Worked example with point defects in crystals that contain magnesium and their change in volume per atom and distance to the site's neighbours

We calculated the change in volume per atom and distance to the site's neighbours for 13 point defects in crystals that contain magnesium and collected the results in the table below. The method was SevenNet-l3i5+D3(BJ), and the program was SevenNet 0.13.0.

| crystal | crystal structure | defect | change in volume (%) | mean distance to neighbours (Å) |
|---|---|---|---|---|
| KMgP | Cmme | Ca-doped, −4.5% biaxial strain in the (110) plane, cell of 24 atoms | -0.55 | 3.426 |
| MgTe | zinc blende | 6.25% Sb | 1.18 | 2.993 |
| Mg3SeS2 | P3m1 | In-doped, cell of 24 atoms | 1.80 | 2.559 |
| MgZnCd2O4 | Pm | 6.25% As | 3.98 | 2.436 |
| MgZnCl4 | C2/m | 16.7% Ga | 0.92 | 2.428 |
| BaLi2MgAsPO8 | P3 | 16.7% Hg | 4.26 | 2.395 |
| MgZnSe2 | Cm | Ni-doped, +0.8% biaxial strain in the (10-10) plane, cell of 32 atoms | -0.81 | 2.371 |
| Mg6CdO7 | R-3m | 4.76% Cl | 3.82 | 2.352 |
| MgZnO2 | Pmc2_1 | Ag-doped, cell of 32 atoms | 1.93 | 2.269 |
| Mg2ZnCdO4 | P4mm | Cu-doped, cell of 32 atoms | 0.84 | 2.175 |
| MgO | rock salt | Li-doped, cell of 32 atoms | 0.24 | 2.144 |
| Mg2TiSiO6 | R3 | In-doped, cell of 40 atoms | 4.67 | 2.144 |
| Mg2C3 | Pnnm | 16.7% O | 1.05 | 1.983 |

We looked for a trend between the change in volume per atom and the distance to the site's neighbours and did not find one in this table. The largest distance to the site's neighbours in the table belonged to Ca-doped KMgP, with 3.426 Å, and the smallest to Mg2C3 with 16.7% O, with 1.983 Å. It was also useful to average by group. For the 7 crystals that contain oxygen, the mean distance to the site's neighbours came to 2.274 Å, compared with 2.627 Å for the remaining crystals.